**Table of defect formation energy, maximum gap near the Fermi level and maximum shift of a host atom for oxygen interstitials**

Below are 16 oxygen interstitials. For each one, unnamed-code calculations at the r2SCAN level give the defect formation energy, maximum gap near the Fermi level and maximum shift of a host atom shown.

| crystal | crystal structure | defect | defect formation energy (eV) | max. gap near the Fermi level (eV) | max. shift of a host atom (Å) |
|---|---|---|---|---|---|
| ZrO2 | Pca2_1 | O interstitial, cell of 25 atoms | 7.274 | 4.01 | 0.64 |
| ThNa2F6 | P-62m | O interstitial, cell of 28 atoms | 2.507 | 4.29 | 0.94 |
| AlGa2InO6 | R3 | O interstitial, cell of 41 atoms | 2.503 | 2.92 | 0.67 |
| Zn4SiGeO8 | I-4 | O interstitial, cell of 43 atoms | 2.055 | 2.60 | 0.76 |
| SiGe3O8 | C2 | O interstitial, cell of 25 atoms | 2.012 | 3.67 | 0.67 |
| SnSiO4 | Cmmm | O interstitial, cell of 25 atoms | 1.989 | 3.15 | 0.70 |
| In2O3 | Ia-3 | O interstitial, cell of 41 atoms | 1.735 | 1.37 | 1.01 |
| CsIO3 | R3m | O interstitial, cell of 36 atoms | 1.679 | 2.57 | 0.44 |
| ThSiO4 | I4_1/amd | O interstitial, cell of 37 atoms | 1.631 | 5.01 | 0.51 |
| Cd6SnO8 | Fm-3m | O interstitial, cell of 31 atoms | 1.599 | 0.35 | 1.10 |
| Th2SiGeO8 | I-4m2 | O interstitial, cell of 49 atoms | 1.476 | 4.97 | 0.97 |
| SrN6 | Fddd | O interstitial, cell of 57 atoms | 0.897 | 2.59 | 0.80 |
| ScInN2 | P4/mmm | O interstitial, cell of 33 atoms | 0.694 | 1.10 | 0.54 |
| SiSn3C4 | P-43m | O interstitial, cell of 33 atoms | -0.734 | 1.46 | 0.62 |
| LuTlSe2 | R-3m | O interstitial, cell of 29 atoms | -1.044 | 0.65 | 1.21 |
| Ga2InP3 | I-4m2 | O interstitial, cell of 31 atoms | -1.383 | 1.51 | 0.47 |

Of all entries, the O interstitial in LuTlSe2 shows the largest maximum shift of a host atom (1.21 Å) and the O interstitial in CsIO3 the smallest (0.44 Å). In this table the maximum gap near the Fermi level does not follow the maximum shift of a host atom in any clear way.

Each defect carries no charge. Atoms that enter or leave the crystal come from or go to the pure elements.